## Table of minimum direct gap, volume per atom and density for crystals of two elements

This memo covers 10 crystals of two elements. For each one the table gives the minimum direct gap, volume per atom and density, calculated with SCAN in VASP.

| crystal | minimum direct gap (eV) | volume per atom (Å³) | density (g/cm³) |
|---|---|---|---|
| SiS2 (P3_221) | 3.0 | 21.48 | 2.38 |
| SiGe (R-3m) | 0.7 | 21.34 | 3.92 |
| PtSe (P4_2/mmc) | 0.4 | 21.02 | 10.82 |
| Si13Ge (R3) | 1.7 | 20.16 | 2.58 |
| Li3Bi (Fm-3m) | 1.1 | 18.64 | 5.12 |
| LaN (rock salt) | 0.2 | 18.50 | 6.86 |
| RuGe (P2_13) | 0.3 | 14.09 | 10.23 |
| SnO2 (I4_1/amd) | 2.7 | 13.59 | 6.14 |
| LiC (Immm) | 4.0 | 11.57 | 1.36 |
| LiO (P6_3/mmc) | 2.7 | 7.86 | 2.42 |

LiC has the largest minimum direct gap in the table, at 4.0 eV, and LaN the smallest minimum direct gap, at 0.2 eV. In general, a larger minimum direct gap goes with a lower density in this set, with some exceptions. I find that PtSe and LaN break the tendency. PtSe has the larger minimum direct gap (0.4 eV to 0.2 eV), while its density, 10.82 g/cm³, is higher than that of LaN, 6.86 g/cm³. Taking only the 3 crystals that contain lithium, I get a mean minimum direct gap of 2.6 eV, compared with 1.3 eV for all other entries.